Computed mean nearest-neighbour distances in crystals that contain titanium

The mean nearest-neighbour distances shown below were computed for 10 crystals that contain titanium using EAM in LAMMPS. Note that the mean atomic mass is determined by the composition, not by the calculations.

| crystal | mean nearest-neighbour distance (Å) | mean atomic mass (u) |
|---|---|---|
| TiTa2 (P-3m1) | 2.834 | 136.6 |
| TiCu (P4/mmm) | 2.672 | 55.7 |
| TiAl (R-3m) | 2.894 | 37.4 |
| Ti3Al (Cu3Au type) | 2.892 | 42.6 |
| TiAl (P4/mmm) | 2.827 | 37.4 |
| TiTa3 (Fm-3m) | 2.854 | 147.7 |
| TiCo (CsCl type) | 2.641 | 53.4 |
| ZrTi (P4/mmm) | 3.029 | 69.5 |
| TiAl3 (C2/m) | 2.817 | 32.2 |
| Ti2Al5Ag (P2) | 2.876 | 42.3 |

The largest mean nearest-neighbour distance in the table belongs to ZrTi (3.029 Å), and the smallest to TiCo (2.641 Å). There is no evident connection here between the mean nearest-neighbour distance and the mean atomic mass. Although the mean nearest-neighbour distance of TiTa2 (2.834 Å) is close to that of TiAl (P4/mmm) (2.827 Å), the mean atomic mass is quite different: 136.6 u for TiTa2 against 37.4 u for TiAl (P4/mmm).